Below are 7 films that contain gallium with their ionisation energy and surface energy. Each value was computed in VASP at the PBEsol level.

```
crystal         crystal structure    film  ionisation energy (eV)  surface energy (J/m²)
AlGa4N5(100)                  I-4  10.6 Å                   5.808                  3.496
AlGa2N3(11-20)               P3m1   4.7 Å                   5.484                  2.182
Ga2CO(11-20)                  R3m   8.2 Å                   5.035                  1.276
NbGaO4(100)                  C2/m  11.9 Å                   7.723                  1.241
GaP(110)              zinc blende  11.5 Å                   5.303                  0.886
GaIn4As4P(010)               Imm2   4.2 Å                   5.026                  0.491
GaInSbN(11-20)               P3m1   3.9 Å                   4.961                  0.248
```

Of all entries, AlGa4N5(100) shows the highest surface energy, 3.496 J/m². At the other end is GaInSbN(11-20), with 0.248 J/m². In most cases, where the surface energy is higher, the ionisation energy is higher. The trend fails for AlGa2N3(11-20) against NbGaO4(100). Surface energy: 2.182 J/m² and 1.241 J/m². Ionisation energy: 5.484 eV and 7.723 eV. The ionisation energy of AlGa2N3(11-20) is lower despite the higher surface energy. Mean surface energy: 1.975 J/m² for the 3 crystals that contain nitrogen, 0.974 J/m² for the others.